Computed energy above the bulk and mean nearest-neighbour distance of sheets that contain tellurium

This table gives calculated values of the energy above the bulk and mean nearest-neighbour distance for 11 sheets that contain tellurium. All values come from PBE+D3(BJ) calculations run in VASP 6.6.1.

```
crystal             form  energy above the bulk (J/m²)  mean nearest-neighbour distance (Å)
TaTeS       single layer                          0.63                                2.579
NbW3Te6Se2  single layer                          0.61                                2.684
FeTe        single layer                          0.59                                2.546
ZrPtTe2Se2  single layer                          0.58                                2.622
WMo2SnTe8   single layer                          0.58                                2.779
HfTaTe2Se2  single layer                          0.56                                2.684
ZrHfTe2Se2      3 layers                          0.49                                2.735
Hf3Te3Se2S      2 layers                          0.47                                2.689
MnBiSbTe4   single layer                          0.46                                2.944
Sb4Te3Se2S      2 layers                          0.45                                2.893
Tl2GePbTe2  single layer                          0.38                                2.822
```

With 0.63 J/m², the energy above the bulk of TaTeS is the highest in this table. The energy above the bulk of Tl2GePbTe2, 0.38 J/m², is the lowest. If you compare the energy above the bulk and the mean nearest-neighbour distance column, you will see that a higher energy above the bulk mostly goes with a smaller mean nearest-neighbour distance. WMo2SnTe8 and Hf3Te3Se2S go against this tendency. The energy above the bulk is 0.58 J/m² for WMo2SnTe8 and 0.47 J/m² for Hf3Te3Se2S, so it is higher for WMo2SnTe8, but the mean nearest-neighbour distance of WMo2SnTe8 is larger: 2.779 Å compared with 2.689 Å.